The table below holds the volume per atom, density, density of states near the Fermi level and formation energy of 10 crystals of four elements, obtained from PBE+D3(BJ) calculations performed in VASP.

```
crystal      structure  volume per atom (Å³)  density (g/cm³)  DOS within 0.2 eV of the Fermi level (states/eV per atom)  formation energy (eV/atom)
CdHgAsBr          P3m1                31.809              6.1                                                       0.13                     -0.2414
GaInSbAs           R3m                28.888              5.5                                                       0.11                     -0.0650
HfVSe3S             Pm                20.808              6.6                                                       0.45                     -1.0273
TiIn2Bi2As       P-6m2                32.863              6.5                                                       0.59                      0.1960
VSnSeS3             Cm                20.606              4.6                                                       0.49                     -0.5811
InAuAsI           P3m1                29.400              7.3                                                       0.55                     -0.0358
TaMoSe2S2           Cm                18.935              7.3                                                       0.50                     -0.9120
NbSbAs2Br2       P-6m2                26.121              5.6                                                       0.71                     -0.1927
Sc2Bi2As3I3       C2/m                29.043              6.4                                                       0.17                     -0.7759
ScNbSe2S2         P3m1                20.194              4.9                                                       0.93                     -1.0800
```

The largest volume per atom belongs to TiIn2Bi2As (32.863 Å³), the smallest to TaMoSe2S2 (18.935 Å³). In most cases, the volume per atom is larger where the formation energy is higher. GaInSbAs departs from this trend: its formation energy of -0.0650 eV/atom exceeds the -0.2414 eV/atom of CdHgAsBr, yet its volume per atom of 28.888 Å³ is smaller than the 31.809 Å³ of CdHgAsBr. The comparison of NbSbAs2Br2 with Sc2Bi2As3I3 shows the same kind of deviation, as NbSbAs2Br2 has a higher formation energy, -0.1927 eV/atom compared with -0.7759 eV/atom, and nevertheless a smaller volume per atom, 26.121 Å³ compared with 29.043 Å³. The 4 crystals that contain selenium have a mean volume per atom of 20.136 Å³, the others one of 29.687 Å³.